**Results for crystals of two elements: maximum atomic spin moment, density of states near the Fermi level and degree of spin polarisation near the Fermi level**

We calculated the maximum atomic spin moment, density of states near the Fermi level and degree of spin polarisation near the Fermi level of 6 crystals of two elements with optPBE-vdW, using VASP, and collect the results here. We took the structures as relaxed with PBEsol and did not relax them again.

```json
[
  {"crystal": "Co2Ni (I4/mmm)", "max. spin moment of an atom (μB)": 1.58, "DOS within 0.2 eV of the Fermi level (states/eV per atom)": 1.11, "degree of spin polarisation (%)": 73.4},
  {"crystal": "MnNi7 (Cmmm)", "max. spin moment of an atom (μB)": 3.10, "DOS within 0.2 eV of the Fermi level (states/eV per atom)": 1.37, "degree of spin polarisation (%)": 43.1},
  {"crystal": "FeNi3 (Cu3Au type)", "max. spin moment of an atom (μB)": 2.80, "DOS within 0.2 eV of the Fermi level (states/eV per atom)": 0.78, "degree of spin polarisation (%)": 61.3},
  {"crystal": "FeCo8 (I4/mmm)", "max. spin moment of an atom (μB)": 2.53, "DOS within 0.2 eV of the Fermi level (states/eV per atom)": 1.06, "degree of spin polarisation (%)": 71.1},
  {"crystal": "MnPt7 (Cmmm)", "max. spin moment of an atom (μB)": 3.62, "DOS within 0.2 eV of the Fermi level (states/eV per atom)": 1.21, "degree of spin polarisation (%)": 21.1},
  {"crystal": "MnPd7 (Cmmm)", "max. spin moment of an atom (μB)": 3.82, "DOS within 0.2 eV of the Fermi level (states/eV per atom)": 1.50, "degree of spin polarisation (%)": 7.6}
]
```

In this table, MnPd7 has the highest density of states near the Fermi level, at 1.50 states/eV per atom, and FeNi3 the lowest, at 0.78 states/eV per atom. On the whole, a larger maximum atomic spin moment goes with a higher density of states near the Fermi level, but not in every case. Compare FeNi3 and Co2Ni. The maximum atomic spin moment is larger for FeNi3 (2.80 μB against 1.58 μB), but the density of states near the Fermi level of FeNi3 is lower (0.78 states/eV per atom against 1.11 states/eV per atom), contrary to the trend. Taking only the 3 crystals that contain manganese, the mean density of states near the Fermi level is 1.36 states/eV per atom. The remaining crystals average 0.98 states/eV per atom. Along MnNi7 1.37 states/eV per atom, MnPd7 1.50 states/eV per atom, MnPt7 1.21 states/eV per atom, where one element moves down its group, the density of states near the Fermi level shows no steady trend.